**Crystals of space group Imm2: minimum optical phonon frequency, bulk modulus and maximum zone-centre phonon frequency without LO shift**

Listed here are 12 crystals of space group Imm2 with their minimum optical phonon frequency, bulk modulus and maximum zone-centre phonon frequency without LO shift. I obtained every value from PET-OMat-S+D3(BJ) calculations run in UPET 0.3.1.

| crystal | min. optical phonon at Γ (cm⁻¹) | bulk modulus (GPa) | max. phonon at Γ, no LO shift (cm⁻¹) |
|---|---|---|---|
| CsInP2S6 | 24 | 12.8 | 626 |
| WMo3S8 | 26 | 60.2 | 459 |
| VReMo2S8 | 30 | 56.0 | 464 |
| Mg5TeSeS3 | 41 | 51.7 | 377 |
| Al2InSbAs2 | 49 | 59.6 | 352 |
| AlGa2Sb2As | 51 | 56.1 | 342 |
| In3AsP2 | 54 | 60.6 | 324 |
| Ga3SbAsP | 57 | 63.3 | 329 |
| In2B3PN4 | 59 | 192.6 | 909 |
| Si2Ge3Sn | 64 | 65.3 | 398 |
| Zr3Si3N8 | 86 | 156.2 | 876 |
| CuSi2P3 | 93 | 102.0 | 532 |

Where the bulk modulus is higher, the minimum optical phonon frequency tends to be higher too. WMo3S8 and Mg5TeSeS3 go against this: WMo3S8 has the higher bulk modulus of the two (60.2 GPa against 51.7 GPa), yet its minimum optical phonon frequency is lower (26 cm⁻¹ against 41 cm⁻¹). Another case I noted: the bulk modulus of In2B3PN4 is higher than that of CuSi2P3 (192.6 GPa and 102.0 GPa), while its minimum optical phonon frequency, at 59 cm⁻¹, is lower than the 93 cm⁻¹ I obtained for CuSi2P3. The bulk modulus ranges from 12.8 GPa for CsInP2S6 to 192.6 GPa for In2B3PN4. Taking only the 4 crystals that contain sulfur, the mean bulk modulus is 45.2 GPa, compared with 94.5 GPa for all other entries. Although the bulk modulus of WMo3S8 (60.2 GPa) is close to that of In3AsP2 (60.6 GPa), their values of minimum optical phonon frequency, 26 cm⁻¹ and 54 cm⁻¹, are well separated. These results say nothing about whether each crystal can actually be made. Some of them exist only on paper.